Collected below are the minimum optical phonon frequency and Young's modulus of 7 crystals of space group Cmmm that contain oxygen, obtained from PBEsol calculations carried out with Quantum ESPRESSO 7.5.

```
crystal,min. optical phonon at Γ (cm⁻¹),Young's modulus (GPa)
GePbO4,49.29,149
NbRuO4,-182.38,214
ScSbO4,114.36,236
ScNbO4,-112.65,241
HfSnO4,119.46,250
ScAsO4,109.54,265
ScPO4,124.80,321
```

Within this set, ScPO4 shows the highest minimum optical phonon frequency and NbRuO4 the lowest. Crystals with a higher Young's modulus tend to have a higher minimum optical phonon frequency as well. The tendency is not without exceptions. Thus NbRuO4 has a higher Young's modulus than GePbO4 (214 GPa against 149 GPa), yet its minimum optical phonon frequency is lower: -182.38 cm⁻¹ compared with 49.29 cm⁻¹. No consistent trend appears in ScPO4 124.80 cm⁻¹, ScAsO4 109.54 cm⁻¹, ScSbO4 114.36 cm⁻¹: going down the group, the minimum optical phonon frequency rises at some steps and falls at others.

When a phonon frequency in the table is negative, it stands for an imaginary frequency. The structure in question is then not stable in this form.